Calculated mean nearest-neighbour distance and formation energy of crystals of space group P-3m1

Calculations with PBE, performed in Quantum ESPRESSO, provide the mean nearest-neighbour distance and formation energy of the 8 crystals of space group P-3m1 shown below. Values of the mean atomic mass come from the chemical formula alone and are not outputs of the calculations.

```json
[
  {"crystal": "Cs2TlPb3I9", "mean nearest-neighbour distance (Å)": 3.3979, "mean atomic mass (u)": 148.9, "formation energy (eV/atom)": -0.9806},
  {"crystal": "CaMg2Bi2", "mean nearest-neighbour distance (Å)": 3.0222, "mean atomic mass (u)": 101.3, "formation energy (eV/atom)": -0.5536},
  {"crystal": "Na2PtSi2", "mean nearest-neighbour distance (Å)": 2.5524, "mean atomic mass (u)": 59.4, "formation energy (eV/atom)": 0.0641},
  {"crystal": "TaAlN2", "mean nearest-neighbour distance (Å)": 2.0967, "mean atomic mass (u)": 59.0, "formation energy (eV/atom)": -0.9593},
  {"crystal": "Zr2TiS6", "mean nearest-neighbour distance (Å)": 2.5278, "mean atomic mass (u)": 47.0, "formation energy (eV/atom)": -1.1700},
  {"crystal": "CsK2ScV2O8", "mean nearest-neighbour distance (Å)": 1.9956, "mean atomic mass (u)": 34.7, "formation energy (eV/atom)": -2.5813},
  {"crystal": "NaVS2", "mean nearest-neighbour distance (Å)": 2.5591, "mean atomic mass (u)": 34.5, "formation energy (eV/atom)": -1.0268},
  {"crystal": "NaTi2O3", "mean nearest-neighbour distance (Å)": 2.1503, "mean atomic mass (u)": 27.8, "formation energy (eV/atom)": -2.4230}
]
```

In most cases, a crystal with a higher formation energy than another also has the higher mean atomic mass of the two. Against this tendency, the mean atomic mass of Na2PtSi2 is lower than that of Cs2TlPb3I9, 59.4 u as opposed to 148.9 u, even though Na2PtSi2 has the higher formation energy of the two (0.0641 eV/atom as opposed to −0.9806 eV/atom). Among these crystals, Na2PtSi2 shows the highest formation energy (0.0641 eV/atom), while CsK2ScV2O8 shows the lowest (−2.5813 eV/atom).